Calculated density of states at the Fermi level and density of crystals of three elements

The table below lists density of states at the Fermi level and density for 11 crystals of three elements, all calculated at the PBEsol level with the unnamed plane-wave code.

```
crystal         DOS at the Fermi level (states/eV per atom)  density (g/cm³)
K2WCl6 (Fm-3m)                                          1.2            3.465
LiZrC4 (P-1)                                            0.2            3.497
CaZrC4 (P-1)                                            0.2            3.921
CaZrSi2 (Amm2)                                          0.5            3.997
InAgS2 (P3m1)                                           0.2            4.937
Zn3CuO4 (Cm)                                            0.4            5.762
Al4CoNi3 (R3)                                           0.7            5.963
AgInTe2 (P3m1)                                          0.2            5.974
ZrHfSe4 (R-3m)                                          0.3            7.690
YHfC2 (R-3m)                                            0.5            8.739
HfTiC2 (Pmmn)                                           0.1            9.363
```

Ranked by density of states at the Fermi level, K2WCl6 stands at the top with 1.2 states/eV per atom and HfTiC2 at the bottom with 0.1 states/eV per atom. No clear connection between density and density of states at the Fermi level appears in these results.